I calculated the band gaps of 11 crystals of three elements with PBE0@PBE in GPAW 26.7.0. The results are in the table. These values rest on structures relaxed with PBE+D3(BJ). The mean atomic mass column comes from the formula, not from the calculations.

```
crystal   structure  mean atomic mass (u)  band gap (eV)
Mo2SeS3      P2_1/m                 61.18          1.850
Sb4Se3S3     Pmc2_1                 82.01          1.962
Ga4Te3S        P3m1                 86.72          1.208
Rb5PI2       P4/mmm                 89.01          1.803
LiAlI4        P-4m2                 90.25          1.604
LiAlI4       I4_1md                 90.25          2.890
Sb2TeSe2       R-3m                105.81          0.856
Bi4Se3S3       C2/m                116.90          1.258
InTeI        P2_1/c                123.11          2.171
BiSbI6         P312                136.52          3.055
CdPbTe2         R3m                143.70          1.329
```

For this set, the mean atomic mass and the band gap appear unrelated. Of the crystals, 5 contain iodine. Their mean band gap is 2.305 eV, that of the others 1.411 eV.